**Degree of spin polarisation near the Fermi level, density of states near the Fermi level, Fermi velocity and maximum atomic spin moment in crystals with the rock-salt structure**

What follows is a table of 6 crystals with the rock-salt structure. For each, the degree of spin polarisation near the Fermi level, density of states near the Fermi level, Fermi velocity and maximum atomic spin moment come from calculations with WC, carried out in FLEUR MaX-R8.1. Before these calculations, each structure was relaxed with another method, PBE.

| crystal | degree of spin polarisation (%) | DOS within 0.2 eV of the Fermi level (states/eV per atom) | mean Fermi velocity (×10⁵ m/s) | max. spin moment of an atom (μB) |
|---|---|---|---|---|
| MnS | 9 | 0.54 | 5.5 | 4.08 |
| HoS | 97 | 8.11 | 0.3 | 3.41 |
| HoSe | 97 | 8.51 | 0.3 | 3.36 |
| HoTe | 97 | 9.00 | 0.3 | 3.33 |
| ErS | 98 | 7.50 | 0.3 | 2.29 |
| PrP | 98 | 6.05 | 0.4 | 1.91 |

- On the whole, the degree of spin polarisation near the Fermi level and the maximum atomic spin moment move in opposite directions: where the degree of spin polarisation near the Fermi level is higher, the maximum atomic spin moment is usually smaller.
- HoSe and PrP are a near match in degree of spin polarisation near the Fermi level (97 % and 98 %) but not in maximum atomic spin moment, which is 3.36 μB for HoSe and 1.91 μB for PrP.
- The maximum atomic spin moment ranges from 1.91 μB for PrP up to 4.08 μB for MnS.